## Calculated band gap and maximum atomic spin moment for crystals of space group Cmc2_1

Calculations with PBEsol in VASP were carried out for 14 crystals of space group Cmc2_1. The table lists the resulting band gap and maximum atomic spin moment.

```
crystal   band gap (eV)  max. spin moment of an atom (μB)
MnTe              1.147                              4.03
MnSe              1.313                              4.02
MnS               1.144                              3.88
BaFeF4            0.000                              3.64
BaCoF4            0.171                              2.68
Li2FeO3           0.257                              2.65
Ca3Mn2O7          0.590                              2.63
Na2FeO3           0.207                              2.60
MgCo2O3           0.000                              2.53
CoO               0.000                              1.95
Li2FeS3           0.000                              1.73
NiO               0.000                              1.25
TiTaO4            0.000                              0.81
MgCu2O3           0.000                              0.46
```

The maximum atomic spin moment was largest for MnTe (4.03 μB) and smallest for MgCu2O3 (0.46 μB). Crystals with a larger band gap generally had a larger maximum atomic spin moment as well. Na2FeO3 and BaFeF4 went against this trend. Na2FeO3 had the larger band gap of the two (0.207 eV against 0.000 eV), yet its maximum atomic spin moment was smaller: 2.60 μB against 3.64 μB. The maximum atomic spin moment increased at every step down the group: MnS 3.88 μB, MnSe 4.02 μB, MnTe 4.03 μB. A mean maximum atomic spin moment of 3.64 μB was found for the 4 crystals that contain manganese, compared with 2.03 μB for the remainder.